## Defect formation energy, outward shift of the neighbours, gap between filled and empty levels and maximum shift of a host atom of oxygen vacancies in crystals that contain oxygen

Below are the defect formation energy, outward shift of the neighbours, gap between filled and empty levels and maximum shift of a host atom of 11 oxygen vacancies in crystals that contain oxygen. All values were calculated with r2SCAN using VASP.

```
crystal    crystal structure                                               defect  defect formation energy (eV)  mean outward shift of neighbours (Å)  gap between filled and empty levels (eV)  max. shift of a host atom (Å)
ZrSiO4                I4_1/a                          O vacancy, cell of 23 atoms                           6.2                                 -0.19                                      2.52                          0.194
K2MoO4                spinel                          O vacancy, cell of 27 atoms                           5.3                                  0.28                                      1.95                          0.285
K2TaNbO6                Amm2            O vacancy (site 4 of 5), cell of 29 atoms                           6.1                                  0.16                                      0.00                          0.188
YScSi2O7                  C2            O vacancy (site 2 of 4), cell of 32 atoms                           6.5                                 -0.19                                      3.22                          0.193
Ta2O5                     Cm           O vacancy (site 8 of 11), cell of 41 atoms                           5.3                                 -0.04                                      1.76                          0.171
MgZn4O5                   Cm            O vacancy (site 3 of 5), cell of 29 atoms                           4.2                                 -0.21                                      2.48                          0.225
Mg4ZnO5                 R-3m            O vacancy (site 3 of 3), cell of 39 atoms                           7.5                                  0.01                                      1.52                          0.013
ZnCdO2                  P3m1            O vacancy (site 4 of 6), cell of 35 atoms                           4.3                                 -0.11                                      0.14                          0.357
LiGaSiO4                C2/m            O vacancy (4-fold site), cell of 27 atoms                           5.7                                 -0.16                                      3.22                          0.279
ZnSb2O4             P4_2/mbc  O vacancy (next to 1 Sb and 2 Zn), cell of 27 atoms                           4.1                                 -0.10                                      1.29                          0.299
ZrTiPb2O6               P4mm           O vacancy (next to 2 Ti), cell of 29 atoms                           5.1                                  0.16                                      0.55                          0.274
```

As a rough rule here, the larger the maximum shift of a host atom, the lower the defect formation energy. Compare the O vacancy in ZrSiO4 with the O vacancy in Ta2O5. The maximum shift of a host atom is larger for the O vacancy in ZrSiO4 (0.194 Å against 0.171 Å), but the defect formation energy of the O vacancy in ZrSiO4 is higher (6.2 eV against 5.3 eV). The defects are neutral, and their energies are for atoms exchanged with the pure elements.